Effective electron masses of crystals of space group P-3m1 that contain oxygen

For 6 crystals of space group P-3m1 that contain oxygen we have calculated the effective electron masses with PBE, using SIESTA, and the results are collected in the following table. The crystal structures had been relaxed beforehand with another method, r2SCAN. The mean atomic mass needs no calculation of this kind, since the formula determines it.

\begin{tabular}{lrr}
\hline
crystal & mean atomic mass (u) & electron mass (mₑ) \\
\hline
Zr3SnPb2O9 & 63 & 0.31 \\
HfGeO4 & 53 & 0.44 \\
La2ScAl3O9 & 37 & 0.83 \\
YAl2BiO6 & 45 & 0.44 \\
ScAl2BiO6 & 40 & 0.45 \\
Hf3SnPb2O9 & 81 & 0.28 \\
\hline
\end{tabular}

Of all the crystals in the table, La2ScAl3O9 has the largest effective electron mass, 0.83 mₑ, and Hf3SnPb2O9 the smallest, 0.28 mₑ. On the whole, the mean atomic mass is lower where the effective electron mass is larger. This is a tendency, not a strict law. Taking the 3 crystals that contain aluminium on their own, we find a mean effective electron mass of 0.57 mₑ. For the remaining crystals the mean is 0.34 mₑ.

Calculations of this kind do not show whether all of these crystals can be made, and some of them exist only on paper.